For 12 films with (110) faces, the mean nearest-neighbour distance and surface energy were calculated with PET-MAD-S 1.6 in UPET 0.3.1. The values are collected in the following table.

| crystal | crystal structure | film | mean nearest-neighbour distance (Å) | surface energy (J/m²) |
|---|---|---|---|---|
| BaTe(110) | rock salt | 17.5 Å | 3.45 | 0.59 |
| KHg2(110) | Imma | 8.6 Å | 3.20 | 0.32 |
| PtW(110) | P4/mmm | 11.6 Å | 2.65 | 3.05 |
| TaAlRu2(110) | P4/mmm | 4.4 Å | 2.55 | 2.64 |
| AlAs(110) | zinc blende | 16.1 Å | 2.44 | 0.83 |
| Zr2HfN3(110) | I4/mmm | 4.5 Å | 2.24 | 1.59 |
| ScAlGaN3(110) | I4mm | 8.6 Å | 2.02 | 1.17 |
| Ti2N(110) | I4_1/amd | 5.8 Å | 1.98 | 3.09 |
| HfO2(110) | I4_1/amd | 8.4 Å | 1.98 | 1.86 |
| MoC(110) | zinc blende | 8.2 Å | 1.98 | 1.83 |
| TiO2(110) | rutile | 6.5 Å | 1.85 | 0.52 |
| Ge2N2O(110) | Imm2 | 5.9 Å | 1.75 | 1.70 |

No clear trend connects the mean nearest-neighbour distance with the surface energy among these crystals. Of all entries, Ti2N(110) shows the highest surface energy and KHg2(110) the lowest, with values of 3.09 J/m² and 0.32 J/m².